## A table of densities of states near the Fermi level for crystals of the CdI2 type

We calculated the densities of states near the Fermi level for 12 crystals of the CdI2 type, using r2SCAN+rVV10 in VASP 6.6.1, and collected the results in the table that follows. The starting point is a set of structures relaxed with PBEsol, a different method from the one behind these results. Unlike the other columns, the mean atomic mass follows from the formula alone.

```
crystal  DOS within 0.2 eV of the Fermi level (states/eV per atom)  mean atomic mass (u)
Pt2Rh                                                         1.72                   164
Ni2Rh                                                         1.02                    73
Co2Rh                                                         1.01                    74
Cu2Rh                                                         0.76                    77
Sc2C                                                          0.76                    34
W2N                                                           0.59                   127
PdTe2                                                         0.47                   121
V2C                                                           0.39                    38
Al2Ni                                                         0.39                    38
Ta2N                                                          0.36                   125
Ti2O                                                          0.33                    37
Ta2C                                                          0.22                   125
```

Pt2Rh comes out with the highest density of states near the Fermi level in the table, 1.72 states/eV per atom, while Ta2C has the lowest, 0.22 states/eV per atom. Knowing the density of states near the Fermi level of a crystal here doesn't tell you much about its mean atomic mass, since the two aren't related in any obvious way. Of the crystals here, 4 contain rhodium. Their mean density of states near the Fermi level is 1.13 states/eV per atom, against 0.44 states/eV per atom for the others.